### Layer spacing, mean nearest-neighbour distance and electron affinity for sheets that contain germanium

Below are 8 sheets that contain germanium with their layer spacing, mean nearest-neighbour distance and electron affinity. All values are calculated: r2SCAN+D3(BJ), run in GPAW.

```
crystal                             form  layer spacing (Å)  mean nearest-neighbour distance (Å)  electron affinity (eV)
GeAs                            2 layers               6.80                                2.443                    3.84
GeSn2Se6                        2 layers               6.23                                2.627                    5.52
GeSn3Se8                        2 layers               6.22                                2.644                    5.52
GeSe2      parallel, Se over a deeper Se               6.21                                2.551                    5.80
GeSnSe2S2                       2 layers               6.17                                2.511                    5.63
CdGeBr6                         2 layers               6.15                                2.531                    5.45
GeAsSe                          3 layers               5.99                                2.391                    3.80
GeS2                            3 layers               5.54                                2.236                    4.28
```

The mean nearest-neighbour distance and the electron affinity tend to rise together in this table. One exception: GeSn3Se8 has a larger mean nearest-neighbour distance than GeSe2, 2.644 Å against 2.551 Å, but its electron affinity is smaller, 5.52 eV against 5.80 eV.